Computed density of states near the Fermi level, change in volume per atom and substitution energy for cobalt-doped crystals

We calculated the density of states near the Fermi level, change in volume per atom and substitution energy of 20 cobalt-doped crystals using PBE as implemented in the unnamed plane-wave code. The table below collects the values.

```
crystal     crystal structure                                                               defect  DOS within 0.4 eV of the Fermi level (states/eV per atom)  change in volume (%)  substitution energy (eV)
TiPt                     Pmma                                           Co-doped, cell of 32 atoms                                                      1.042                  −0.8                     1.322
Li3Al2Pd3                Pmm2                                           Co-doped, cell of 32 atoms                                                      0.463                  −1.0                     1.377
Os                        hcp                                           Co-doped, cell of 36 atoms                                                      0.634                  −0.6                     0.373
Ni2PdPtSi4                 Pm                                           Co-doped, cell of 32 atoms                                                      0.298                  −1.7                     0.098
AlNi                     R-3m                                           Co-doped, cell of 32 atoms                                                      0.553                  −0.1                     0.404
Ni4Si3Ge                   Pm                                           Co-doped, cell of 32 atoms                                                      0.376                  −0.2                     1.839
NiPtSi2                Pmc2_1                                           Co-doped, cell of 32 atoms                                                      0.266                  −0.3                    −0.276
Fe                        bcc                                           Co-doped, cell of 32 atoms                                                      0.899                   0.3                    −0.104
ZrTi2PdSi4                 Pm                                           Co-doped, cell of 32 atoms                                                      0.613                  −1.7                     0.118
NiPtSiGe                   Pm                                           Co-doped, cell of 32 atoms                                                      0.339                  −1.5                     0.492
PdPt5Si3                   C2                                           Co-doped, cell of 36 atoms                                                      0.320                  −1.0                     0.471
Hf3Ru2                 P6_3/m                                           Co-doped, cell of 30 atoms                                                      0.874                  −1.1                    −0.321
Pt3IrSi4                   Pm                                           Co-doped, cell of 32 atoms                                                      0.241                  −1.1                     0.372
KMn2As2                I4/mmm                                           Co-doped, cell of 25 atoms                                                      0.558                  −0.4                     0.114
Al3NiCu2                 P2/m                                           Co-doped, cell of 24 atoms                                                      0.242                  −0.3                     0.055
CuAsS                    Pnma                                           Co-doped, cell of 24 atoms                                                      0.187                  −0.9                     0.425
NiSi2                fluorite                                           Co-doped, cell of 24 atoms                                                      0.256                  −1.1                    −0.634
Cu2Sb                  P4/nmm  Co-doped, −1.5% biaxial strain in the (001) plane, cell of 24 atoms                                                      0.371                  −0.7                     0.041
LaCu2Si2               I4/mmm                                           Co-doped, cell of 25 atoms                                                      0.367                  −0.6                    −0.097
Ru                        fcc                                           Co-doped, cell of 27 atoms                                                      1.106                  −0.8                     0.288
```

Among these crystals, Co-doped Ni4Si3Ge had the highest substitution energy, at 1.839 eV, and Co-doped NiSi2 the lowest, at −0.634 eV. The substitution energies did not follow the densities of states near the Fermi level in any evident way. The density of states near the Fermi level hardly separated Co-doped Ni4Si3Ge from Co-doped Cu2Sb (0.376 states/eV per atom against 0.371 states/eV per atom). The substitution energy did, at 1.839 eV against 0.041 eV.